Below are 7 films that contain indium, each with its minimum direct gap, ionisation energy and electron affinity as calculated with HSE06 in VASP. The crystal structures were relaxed beforehand with PBE, a different method from the one used here.

```
crystal            crystal structure   film  minimum direct gap (eV)  ionisation energy (eV)  electron affinity (eV)
InAs(110)                zinc blende  4.4 Å                      2.2                    5.51                     3.3
GaInAsP(11-20)                   R3m  6.2 Å                      1.3                    5.49                     4.4
CuInS2(110)                    I-42d  9.9 Å                      1.6                    5.83                     4.2
AlInBiSb(11-20)                  R3m  9.2 Å                      1.2                    4.80                     3.7
AlIn4As2P3(11-20)                R3m  4.2 Å                      2.6                    5.82                     3.3
AlGaInAs3(100)                  Imm2  4.2 Å                      2.2                    5.61                     3.5
Al2InSb2As(11-20)               P3m1  4.4 Å                      2.1                    5.61                     3.5
```

Crystals with a larger minimum direct gap mostly have a smaller electron affinity. AlInBiSb(11-20) and GaInAsP(11-20) are one counterexample. The minimum direct gap of GaInAsP(11-20) (1.3 eV) is larger than that of AlInBiSb(11-20) (1.2 eV), but the electron affinity of GaInAsP(11-20) (4.4 eV) is larger than that of AlInBiSb(11-20) (3.7 eV). Split the table: 4 crystals contain aluminium. Their mean electron affinity is 3.5 eV, against 4.0 eV for the rest.